Isotopically pure lattice thermal conductivity at 300 K and formation energy of crystals that contain aluminium

Here we turn to 18 crystals that contain aluminium, whose isotopically pure lattice thermal conductivity at 300 K and formation energy were calculated with PBEsol. All calculations were made in Quantum ESPRESSO, and the table below sets out the results.

```
crystal            lattice thermal conductivity at 300 K, single isotopes (W/(m K))  formation energy (eV/atom)
ScAl3N4 (P3m1)                                                                91.63                     −1.5024
AlBP2 (P-4m2)                                                                 90.80                     −0.2527
AlSiP (R3m)                                                                   66.25                     −0.3327
Al2AsP (P-4m2)                                                                51.75                     −0.5019
Al3P2N (Cmc2_1)                                                               45.48                     −0.7896
Al2BP3 (I-4m2)                                                                44.46                     −0.3122
AlBO3 (R-3c)                                                                  40.64                     −2.8032
AlAuO2 (P6_3/mmc)                                                             37.19                     −1.9410
MgAl2O4 (spinel)                                                              34.03                     −3.0563
AlBN2 (R3m)                                                                   31.65                     −1.0557
AlGaBP3 (P3m1)                                                                29.19                     −0.2366
MgZnAl4O8 (F-43m)                                                             26.32                     −2.8798
LiAlO2 (R-3m)                                                                 23.84                     −2.8041
Al3Sb2P (I-4m2)                                                               23.37                     −0.2150
AlTlAsP (R3m)                                                                 15.67                     −0.1213
ZnAl2Se4 (spinel)                                                              9.39                     −0.8019
Sc2AlInN4 (Cmmm)                                                               9.33                     −1.2482
CsAlC2O6 (R-3)                                                                 3.30                     −2.0164
```

The highest isotopically pure lattice thermal conductivity at 300 K in the table belongs to ScAl3N4 (91.63 W/(m K)), the lowest to CsAlC2O6 (3.30 W/(m K)). If one sorts the table by isotopically pure lattice thermal conductivity at 300 K, the formation energy shows no clear pattern along the list. For ScAl3N4 the isotopically pure lattice thermal conductivity at 300 K is 91.63 W/(m K), for AlBP2 it is 90.80 W/(m K), hardly different. The formation energy of the two, −1.5024 eV/atom and −0.2527 eV/atom, differs clearly.